# Calculated transverse speed of sound, volume per atom and linear thermal expansion coefficient at 300 K of crystals that contain bismuth

Calculations with PET-OMAD-S in UPET 0.3.1 gave the transverse speed of sound, volume per atom and linear thermal expansion coefficient at 300 K of 15 crystals that contain bismuth, which are listed in the table.

```
crystal                transverse speed of sound (km/s)  volume per atom (Å³)  linear thermal expansion at 300 K (×10⁻⁶/K)
RbBi2 (cubic Laves)                                 1.3                  35.9                                        25.75
Tl2Bi2Te3Se (Cm)                                    1.4                  32.3                                        20.69
Ba2Mg4Bi3As (Cm)                                    2.0                  31.6                                        15.67
SrBi3 (Cu3Au type)                                  1.4                  30.9                                        23.19
Tl2Bi2TeSe3 (Cm)                                    1.5                  29.8                                        22.30
Y4Bi3As (Pm-3m)                                     2.2                  28.7                                        12.93
LiCdBi (half-Heusler)                               1.6                  26.1                                        13.80
SrCa2BiN (P4/mmm)                                   2.9                  24.4                                        15.73
MgAgBi (half-Heusler)                               1.4                  24.3                                        21.90
MgPdBi (half-Heusler)                               1.7                  22.0                                        17.12
MgCuBi (half-Heusler)                               2.0                  21.2                                        21.49
ScNiBi (half-Heusler)                               2.5                  19.5                                        11.27
Li9Bi2Sb (Immm)                                     2.1                  17.9                                        37.99
BiAsO4 (I4_1/a)                                     2.4                  12.7                                         9.57
BiPO4 (I4_1/a)                                      2.3                  11.7                                        11.21
```

The highest transverse speed of sound in the table belonged to SrCa2BiN (2.9 km/s), the lowest to RbBi2 (1.3 km/s). Crystals with a larger volume per atom mostly had a lower transverse speed of sound. Against this, Ba2Mg4Bi3As had a larger volume per atom than MgAgBi (31.6 Å³ and 24.3 Å³), while its transverse speed of sound was higher (2.0 km/s and 1.4 km/s). The volume per atom hardly differed between SrCa2BiN (24.4 Å³) and MgAgBi (24.3 Å³), while the transverse speed of sound did: 2.9 km/s against 1.4 km/s.